# On the density of states near the Fermi level, density of states at the Fermi level, degree of spin polarisation near the Fermi level and volume per atom of crystals that contain oxygen

The table lists the density of states near the Fermi level, density of states at the Fermi level, degree of spin polarisation near the Fermi level and volume per atom of 9 crystals that contain oxygen, calculated with PBEsol in VASP.

```
crystal    structure  DOS within 0.2 eV of the Fermi level (states/eV per atom)  DOS at the Fermi level (states/eV per atom)  degree of spin polarisation (%)  volume per atom (Å³)
SrTi3O6       P4/mmm                                                      0.445                                         0.46                               72                11.358
MgCoO2          R-3m                                                      0.676                                         0.70                              100                 9.154
La2TiCoO6      Fm-3m                                                      0.218                                         0.21                               99                11.370
MgFeO2          R-3m                                                      0.416                                         0.45                              100                 9.404
Zn3CuO4         P3m1                                                      0.407                                         0.43                               28                11.694
TiAl3O6           R3                                                      0.482                                         0.53                              100                 9.067
MgCuO2          R-3m                                                      0.774                                         0.92                              100                 9.338
CdCo3O4           Pm                                                      0.751                                         0.76                               69                11.959
Fe2O3           R-3c                                                      0.791                                         0.96                               99                 8.465
```

Ranking the crystals by density of states at the Fermi level gave the same sequence as ranking them by density of states near the Fermi level, without exception. Taken as a group, the 3 crystals that contain titanium averaged 0.40 states/eV per atom in density of states at the Fermi level, the remaining ones 0.70 states/eV per atom.